### Crystals that contain chlorine: minimum direct gap, effective electron mass and formation energy

Here we compare minimum direct gap, effective electron mass and formation energy for 11 crystals that contain chlorine. The values come from calculations with PBEsol, run in VASP 6.6.1.

\begin{tabular}{lrrr}
\hline
crystal & minimum direct gap (eV) & electron mass (mₑ) & formation energy (eV/atom) \\
\hline
BaGaBCl2O3 (P6\_3/m) & 4.29 & 0.493 & -2.2383 \\
BaSrLi2Cl6 (P4/mmm) & 4.29 & 0.495 & -2.1941 \\
KHClF (Ima2) & 5.19 & 0.481 & -1.8227 \\
Na5Br2Cl3 (C2/m) & 4.48 & 0.353 & -1.7655 \\
KSr2AsCl2 (P-6m2) & 0.55 & 0.252 & -1.6936 \\
Cs2SnCl6 (Fm-3m) & 2.61 & 0.550 & -1.5942 \\
CsRbPb2Cl6 (Pmn2\_1) & 3.35 & 0.804 & -1.5363 \\
Rb3W2Cl9 (P6\_3/mmc) & 1.16 & 5.754 & -1.3874 \\
RbKInAgCl6 (F-43m) & 0.76 & 0.261 & -1.3754 \\
K5PS4Cl2 (Amm2) & 2.79 & 1.392 & -1.2940 \\
RbBr2Cl (P4/mmm) & 1.63 & 0.262 & -1.0988 \\
\hline
\end{tabular}

Knowing the minimum direct gap of a crystal here does not help predict its effective electron mass. At the top of the range is Rb3W2Cl9, with the largest effective electron mass: 5.754 mₑ. At the bottom is KSr2AsCl2, with 0.252 mₑ.